### Summary of density of states near the Fermi level and formation energy for crystals of three elements

Listed are 9 crystals of three elements with their density of states near the Fermi level and formation energy, as calculated by PBEsol in GPAW. The mean atomic mass follows directly from the formula of each crystal and is not a calculated result.

```
crystal   structure  DOS within 0.2 eV of the Fermi level (states/eV per atom)  formation energy (eV/atom)  mean atomic mass (u)
CuRuW2       I4/mmm                                                        0.8                        0.24                 133.1
LiLuCu2     Heusler                                                        0.7                       -0.05                  77.3
Sc2Ni2Sn     P4/mbm                                                        0.7                       -0.65                  65.2
VAlO3           R-3                                                        0.5                       -2.62                  25.2
NaHfAl4          Pm                                                        0.5                        0.04                  51.6
Ti2MoN3        Immm                                                        0.4                       -1.40                  39.0
Al2CoIr      I4/mmm                                                        0.4                       -0.75                  76.3
NiPtGe           Pm                                                        0.3                       -0.37                 108.8
Sn2SeS         P3m1                                                        0.1                       -0.39                  87.1
```

Values of the formation energy range from -2.62 eV/atom for VAlO3 to 0.24 eV/atom for CuRuW2. Crystals with a higher formation energy tend to have a higher mean atomic mass as well, though not without exceptions. One departure from this is found for NaHfAl4 compared with Sn2SeS. The formation energy is higher for NaHfAl4 (0.04 eV/atom against -0.39 eV/atom), but the mean atomic mass is lower (51.6 u against 87.1 u).